## Calculated mean nearest-neighbour distance and maximum zone-centre phonon frequency without LO shift of crystals of three elements

Listed below are 14 crystals of three elements, each with its mean nearest-neighbour distance and maximum zone-centre phonon frequency without LO shift as calculated with PBEsol in GPAW 26.7.0.

```
crystal,structure,mean nearest-neighbour distance (Å),"max. phonon at Γ, no LO shift (cm⁻¹)"
NaHO,P2_1/m,1.42,3682
CdCO3,R-3c,1.49,1371
W2GeC,P6_3/mmc,2.26,645
Al3GaFe2,C2,2.49,483
Al4SbAs3,Pmm2,2.49,371
GaCuS2,P4/mmm,2.46,328
ZnCuS2,P3m1,2.26,328
Mg3Te2Se,P-6m2,2.87,320
TaAlOs2,Heusler,2.67,311
SrClF,P4/nmm,2.67,309
NiSiGe,half-Heusler,2.40,276
Hg3Te2S,I-4m2,2.70,213
ZnHg2Se3,I-4m2,2.56,200
MgAgBi,half-Heusler,2.87,164
```

A higher maximum zone-centre phonon frequency without LO shift is, for the most part, accompanied by a smaller mean nearest-neighbour distance. For Mg3Te2Se, the maximum zone-centre phonon frequency without LO shift of 320 cm⁻¹ exceeds the 200 cm⁻¹ of ZnHg2Se3, yet its mean nearest-neighbour distance is larger, 2.87 Å against 2.56 Å, contrary to the trend.